Table of band gaps for crystals that contain iodine

This table gives band gaps for 14 crystals that contain iodine. Calculations done in VASP 6.6.1 at the mBJ level. Note on geometry. Relaxed earlier with PBEsol, a different method. Not computed: mean atomic mass. It is fixed by the formula.

```
crystal,mean atomic mass (u),band gap (eV)
Rb2SnI6 (Fm-3m),117,0.55
LuCuPI (P3m1),99,2.08
Sr2PI (R-3m),83,2.24
K2IClO6 (Pm),34,4.66
Na4I3Cl (Pm-3m),64,6.08
Na4ICl3 (Pm-3m),41,7.31
CaMgAsI (Pmm2),67,2.09
CsGeI3 (R3m),117,0.60
Sr2AsI (R-3m),94,2.04
Na2Li2I2O (I4/mmm),47,4.93
Na2ICl (P4/mmm),52,6.56
LiI (rock salt),67,5.38
KIO3 (P2_1/m),43,3.80
NaI (rock salt),75,5.67
```

For band gap, Na4ICl3 is at the top with 7.31 eV and Rb2SnI6 at the bottom with 0.55 eV. Band gap and mean atomic mass tend to move in opposite directions here. There are exceptions. Na4I3Cl is an exception with respect to K2IClO6. Its band gap is larger (6.08 eV against 4.66 eV), but its mean atomic mass is higher (64 u against 34 u). The 5 crystals that contain sodium average 6.11 eV in band gap. The others average 2.60 eV.